### Table of band gap on the k-point mesh, formation energy and maximum atomic spin moment for crystals of four elements

In this exercise we look at 11 crystals of four elements. Their band gap on the k-point mesh, formation energy and maximum atomic spin moment were calculated with PBE+U, using VASP, and are listed in the table. Zero stands for any gap under 0.1 eV. Unlike the other columns, the mean atomic mass is not calculated but taken from the formula.

```
crystal	structure	gap on the k-point mesh (eV)	formation energy (eV/atom)	mean atomic mass (u)	max. spin moment of an atom (μB)
Ca2MgMn2O7	I4/mmm	0.75	-2.407	27.2	2.91
Na4VFe3O8	C2/m	1.33	-1.946	27.4	4.28
Na2CrPdF7	Imma	0.79	-2.601	30.7	2.88
Li3Co4SnO8	C2/m	0.61	-1.712	31.5	2.95
RbScCoF6	Imma	3.43	-3.392	33.7	2.79
NaLuNi2F8	I422	4.31	-3.112	38.9	1.84
YCr2SbO6	C2/c	1.72	-2.388	41.1	3.72
KMnW2O8	P-1	1.85	-2.131	49.1	3.83
EuCrBC	Pmmn	0.00	0.173	56.7	6.70
Ba4TaCrO8	Cmmm	2.82	-3.157	65.0	2.90
EuNi5Ru4Si4	I4/mcm	0.00	-0.371	68.7	6.67
```

The formation energy ranges from -3.392 eV/atom for RbScCoF6 to 0.173 eV/atom for EuCrBC. On the whole, the formation energy is higher where the maximum atomic spin moment is larger. Compare KMnW2O8 with Li3Co4SnO8. The maximum atomic spin moment of KMnW2O8 is larger (3.83 μB against 2.95 μB), while its formation energy is lower (-2.131 eV/atom against -1.712 eV/atom).